**Mean nearest-neighbour distance and formation energy across crystals of space group Fd-3m that contain oxygen**

The table below lists 6 crystals of space group Fd-3m that contain oxygen with their mean nearest-neighbour distance and formation energy, all calculated with PBE in SIESTA.

```
crystal,mean nearest-neighbour distance (Å),formation energy (eV/atom)
Y2Ge2O7,2.0171,-2.67
Lu2Ge2O7,2.0046,-2.63
Sc2Sn2O7,2.1199,-2.34
In2Ge2O7,1.9960,-1.63
Ga2Ge2O7,1.9534,-1.54
SnO2,1.9507,-0.94
```

Crystals with a higher formation energy mostly have a smaller mean nearest-neighbour distance, although this is a tendency rather than a strict rule. Not every pair follows this. Although Sc2Sn2O7 has a higher formation energy than Y2Ge2O7 (-2.34 eV/atom against -2.67 eV/atom), its mean nearest-neighbour distance is larger (2.1199 Å against 2.0171 Å). The largest mean nearest-neighbour distance in the table belongs to Sc2Sn2O7 (2.1199 Å). The smallest mean nearest-neighbour distance belongs to SnO2 (1.9507 Å).